The following table holds calculated volume per atom, minimum optical phonon frequency, Poisson's ratio and Young's modulus for 11 crystals of space group F-43m. We run all calculations with MACE-MPA-0 in MACE 0.3.16.

| crystal | volume per atom (Å³) | min. optical phonon at Γ (cm⁻¹) | Poisson's ratio | Young's modulus (GPa) |
|---|---|---|---|---|
| LiMgPdSn | 17.2 | 120.90 | 0.3000 | 85.87 |
| SiSn6O8 | 19.0 | -46.63 | 0.3088 | 28.86 |
| MgAl4HgO8 | 10.6 | 114.23 | 0.3166 | 186.51 |
| TiCrCo4 | 12.2 | 66.17 | 0.3167 | 200.48 |
| AlCoCuRu | 12.7 | 153.33 | 0.3292 | 182.55 |
| GaNi4CuSe8 | 19.2 | 77.18 | 0.3353 | 71.96 |
| Cr4AlAuS8 | 18.5 | 59.66 | 0.3367 | 87.17 |
| TiCo4Mo | 12.3 | 36.43 | 0.3427 | 164.98 |
| YTaZnRe | 17.8 | 99.39 | 0.3687 | 114.83 |
| MnAlFeAu | 14.1 | 141.90 | 0.3688 | 116.81 |
| NiAg2Sn | 17.1 | 92.41 | 0.4183 | 48.38 |

GaNi4CuSe8 shows the largest volume per atom in the table, at 19.2 Å³, while MgAl4HgO8 has the smallest, at 10.6 Å³. Crystals with a larger volume per atom mostly have a lower Young's modulus. Compare Cr4AlAuS8 with NiAg2Sn: Cr4AlAuS8 has the larger volume per atom, 18.5 Å³ against 17.1 Å³, while its Young's modulus of 87.17 GPa is higher than the 48.38 GPa of NiAg2Sn. A mean volume per atom of 12.4 Å³ holds for the 3 crystals that contain cobalt, against 16.7 Å³ for the remaining ones. If a row shows a negative frequency, read it as an imaginary one. It means the structure does not hold in this form.